**Mean nearest-neighbour distance and density for crystals of space group Pmmm**

The table lists the mean nearest-neighbour distance and density of 21 crystals of space group Pmmm, calculated with WC in SIESTA. The mean atomic mass is not a calculated result. It follows from the formula.

\begin{tabular}{lrrr}
\hline
crystal & mean nearest-neighbour distance (Å) & density (g/cm³) & mean atomic mass (u) \\
\hline
Ti2CdPb & 2.93 & 8.969 & 103.84 \\
Ta2AgAu & 2.85 & 16.194 & 166.69 \\
HfRu2W & 2.72 & 14.884 & 141.12 \\
ZrTiSiGe & 2.71 & 5.931 & 59.95 \\
ZrTiSi2 & 2.70 & 5.055 & 48.82 \\
HfWSiGe & 2.65 & 11.843 & 115.76 \\
Zn2PdPt & 2.64 & 12.938 & 108.06 \\
ZrHfTi2Si4 & 2.63 & 6.238 & 59.72 \\
Na6SeC & 2.61 & 1.668 & 28.62 \\
TiTaSiGe & 2.59 & 8.780 & 82.38 \\
TaNbV2Si4 & 2.51 & 7.122 & 61.01 \\
MnFe2Ni8Pt & 2.47 & 10.287 & 69.27 \\
MnFe2Ni8Pd & 2.47 & 9.244 & 61.88 \\
MnFe2CoNi8 & 2.46 & 8.979 & 57.93 \\
HfTa3C4 & 2.23 & 14.147 & 96.17 \\
BaSrTiSnO6 & 2.15 & 6.175 & 48.75 \\
BaSrMnCoO5 & 2.07 & 6.108 & 46.54 \\
Zr2TiGeO8 & 1.97 & 5.229 & 35.91 \\
ZrHfTiGeO8 & 1.97 & 6.341 & 43.18 \\
W3MoO12 & 1.91 & 6.288 & 52.47 \\
NiCuO2 & 1.87 & 6.310 & 38.56 \\
\hline
\end{tabular}

Mean atomic mass and density mostly rise together: a higher mean atomic mass usually means a higher density. ZrTiSiGe and ZrHfTiGeO8 go against this. ZrTiSiGe has the higher mean atomic mass (59.95 u against 43.18 u), yet its density is lower: 5.931 g/cm³ against 6.341 g/cm³. ZrTiSiGe is less dense than ZrHfTiGeO8 because its atoms occupy more space (16.784 Å³ against 11.308 Å³ per atom). This outweighs the higher mean atomic mass of ZrTiSiGe. Likewise, ZrTiSi2 has a higher mean atomic mass than NiCuO2 (48.82 u compared with 38.56 u), whereas its density is lower (5.055 g/cm³ compared with 6.310 g/cm³). Although the atoms of ZrTiSi2 are heavier than those of NiCuO2, ZrTiSi2 is less dense. Its volume per atom is 16.036 Å³, compared with 10.147 Å³ for NiCuO2, and this difference more than compensates for the greater mass.